**Computed lattice parameter a, lattice parameter b and formation energy: crystals of space group P2_1 that contain silicon**

For 8 crystals of space group P2_1 that contain silicon, the lattice parameter a, lattice parameter b and formation energy were calculated with LDA. The calculations were run in SIESTA, and the results are collected in the table.

| crystal | a (Å) | b (Å) | formation energy (eV/atom) |
|---|---|---|---|
| CoPdSi2 | 4.56 | 4.58 | -0.536 |
| Mg2SiGeN4 | 5.36 | 5.05 | -1.358 |
| Co2SiGe | 4.45 | 4.45 | -0.501 |
| CoNiSi2 | 4.38 | 4.39 | -0.677 |
| CoIrSi2 | 4.54 | 4.57 | -0.693 |
| CoPtSi2 | 4.52 | 4.61 | -0.536 |
| NiPdSi2 | 4.48 | 4.80 | -0.431 |
| NiPdSiGe | 5.48 | 5.94 | -0.444 |

Crystals with a larger lattice parameter b tend to have a larger lattice parameter a as well. NiPdSi2 and CoPdSi2 go against this. Although the lattice parameter b of NiPdSi2 (4.80 Å) is larger than that of CoPdSi2 (4.58 Å), a smaller lattice parameter a is obtained for NiPdSi2: 4.48 Å against 4.56 Å.

Of all crystals in the table, CoNiSi2 has the smallest lattice parameter a (4.38 Å) and NiPdSiGe the largest (5.48 Å). Averaged over the 5 crystals that contain cobalt, the lattice parameter a is 4.49 Å. For the remaining crystals, the average is 5.11 Å.